### Density of states near the Fermi level and maximum atomic spin moment in point defects in crystals that contain nickel

Listed here are 8 point defects in crystals that contain nickel with their density of states near the Fermi level and maximum atomic spin moment, as calculated with r2SCAN in the unnamed code.

| crystal | crystal structure | defect | DOS within 0.4 eV of the Fermi level (states/eV per atom) | max. spin moment of an atom (μB) |
|---|---|---|---|---|
| LaNiO3 | R-3c | Sr-doped, cell of 40 atoms | 0.106 | 0.93 |
| Ni2Pt2Si3Ge | P4mm | Co-doped, −2% biaxial strain in the (001) plane, cell of 32 atoms | 0.214 | 1.75 |
| HfCoNiSi2 | C2/m | Co-on-Hf antisite, cell of 30 atoms | 0.489 | 1.33 |
| FeNi3 | Cu3Au type | Na-doped, cell of 32 atoms | 0.575 | 3.22 |
| Mn2CoNi9 | P4/mmm | Fe-doped, cell of 48 atoms | 0.712 | 3.67 |
| FeNi4Pd2Pt | P4mm | Ni vacancy (next to 4 Ni, 4 Pd and 4 Pt), cell of 31 atoms | 0.866 | 3.26 |
| Co5Ni4 | I4/mmm | close pair of Au dopants, cell of 27 atoms | 0.887 | 2.00 |
| Ni | fcc | Mn-doped, cell of 27 atoms | 1.106 | 3.43 |

A higher density of states near the Fermi level mostly goes with a larger maximum atomic spin moment in this table. Compare Co5Ni4 (close pair of Au dopants) and Fe-doped Mn2CoNi9. Although the density of states near the Fermi level of Co5Ni4 (close pair of Au dopants) (0.887 states/eV per atom) is higher than that of Fe-doped Mn2CoNi9 (0.712 states/eV per atom), the maximum atomic spin moment of Co5Ni4 (close pair of Au dopants) (2.00 μB) is smaller than that of Fe-doped Mn2CoNi9 (3.67 μB). No crystal here exceeds the maximum atomic spin moment of Fe-doped Mn2CoNi9, which is 3.67 μB, and none falls below that of Sr-doped LaNiO3, which is 0.93 μB.